# Calculated density and volume per atom of crystals of space group Amm2 that contain nitrogen

Calculations with VASP at the PBEsol level furnish the density and volume per atom of the 10 crystals of space group Amm2 that contain nitrogen collected in the following table. The mean atomic mass depends only on the formula and is therefore not a calculated quantity.

| crystal | density (g/cm³) | mean atomic mass (u) | volume per atom (Å³) |
|---|---|---|---|
| Al2GaInN4 | 5.15 | 36.82 | 11.9 |
| Ga4AsPN2 | 5.40 | 51.60 | 15.9 |
| Ti4V4CN7 | 5.85 | 31.58 | 9.0 |
| Ga4AsN3 | 5.91 | 49.48 | 13.9 |
| YAlInN3 | 6.13 | 45.45 | 12.3 |
| GaIn3AsN3 | 6.44 | 66.39 | 17.1 |
| Hf3Ti2NbN6 | 10.51 | 67.35 | 10.6 |
| Ta5Nb3N8 | 12.87 | 80.97 | 10.4 |
| W3Mo2N5 | 13.46 | 81.35 | 10.0 |
| HfTaN2 | 14.82 | 96.86 | 10.9 |

Taken as a whole, the table shows the mean atomic mass increasing with the density, albeit not in every case. The tendency does not hold for YAlInN3 and Ga4AsPN2. Although the density of YAlInN3 is higher (6.13 g/cm³ as against 5.40 g/cm³), its mean atomic mass of 45.45 u is lower than the 51.60 u of Ga4AsPN2. Why should Ga4AsPN2 be less dense than YAlInN3 when its atoms are heavier? The answer is the volume per atom, 15.9 Å³ for Ga4AsPN2 as against 12.3 Å³, which more than offsets the greater mass. The extremes of density are found in HfTaN2 (14.82 g/cm³) and Al2GaInN4 (5.15 g/cm³).